The table lists shear modulus, effective hole mass and lattice parameter c for 12 crystals of space group P31m, calculated with PBE in the unnamed code.

| crystal | shear modulus (GPa) | hole mass (mₑ) | c (Å) |
|---|---|---|---|
| MgZn3Cd2O6 | 32.07 | 0.437 | 5.474 |
| MgZn3Cd2Se3S3 | 20.84 | 0.366 | 6.774 |
| Al5GaAs3P3 | 42.33 | 0.313 | 6.517 |
| Al6As5P | 39.68 | 0.300 | 6.597 |
| Zn6Te3SeS2 | 24.73 | 0.214 | 6.804 |
| Cd6TeSe2S3 | 15.30 | 0.213 | 7.087 |
| Zn6Te3Se2S | 24.20 | 0.208 | 6.857 |
| SiGe2Pb3C6 | 88.08 | 0.148 | 5.773 |
| GaIn5P6 | 33.22 | 0.142 | 6.815 |
| Al3In3SbAs3P2 | 31.03 | 0.141 | 6.916 |
| Ga5InAs3P3 | 40.92 | 0.110 | 6.620 |
| Al3In3Sb2As3P | 28.55 | 0.104 | 7.041 |

Shear modulus: maximum 88.08 GPa (SiGe2Pb3C6), minimum 15.30 GPa (Cd6TeSe2S3). The table shows a tendency toward a smaller lattice parameter c in crystals with a higher shear modulus. Compare Al3In3SbAs3P2 and MgZn3Cd2Se3S3: shear modulus 31.03 GPa against 20.84 GPa, lattice parameter c 6.916 Å against 6.774 Å. Here the higher shear modulus comes with a lattice parameter c that is larger. A further exception is Ga5InAs3P3. Its shear modulus of 40.92 GPa is higher than that of MgZn3Cd2O6 (32.07 GPa), but its lattice parameter c of 6.620 Å is larger than the 5.474 Å of MgZn3Cd2O6. The 4 crystals that contain sulfur have a mean shear modulus of 21.27 GPa, the others one of 41.98 GPa.